Below are formation energy and effective electron mass for 7 crystals that contain indium. All values come from TPSS calculations run in VASP.

\begin{tabular}{lrrr}
\hline
crystal & structure & formation energy (eV/atom) & electron mass (mₑ) \\
\hline
ScInN2 & P-4m2 & -0.77 & 0.25 \\
Y2ScInN4 & Pmmm & -1.31 & 0.20 \\
GaInS3 & Cc & -0.61 & 0.27 \\
Sc5InN6 & P2/m & -1.63 & 0.28 \\
InPS4 & I-4 & -0.37 & 0.44 \\
YInN2 & R3m & -0.68 & 0.12 \\
ScInO3 & R32 & -2.59 & 0.34 \\
\hline
\end{tabular}

Effective electron mass and formation energy do not appear to be linked in any clear way here. Averaged over the 4 crystals that contain nitrogen, the effective electron mass is 0.21 mₑ. For the remaining crystals it is 0.35 mₑ. At 0.44 mₑ, the effective electron mass of InPS4 is the largest in the table. At 0.12 mₑ, that of YInN2 is the smallest.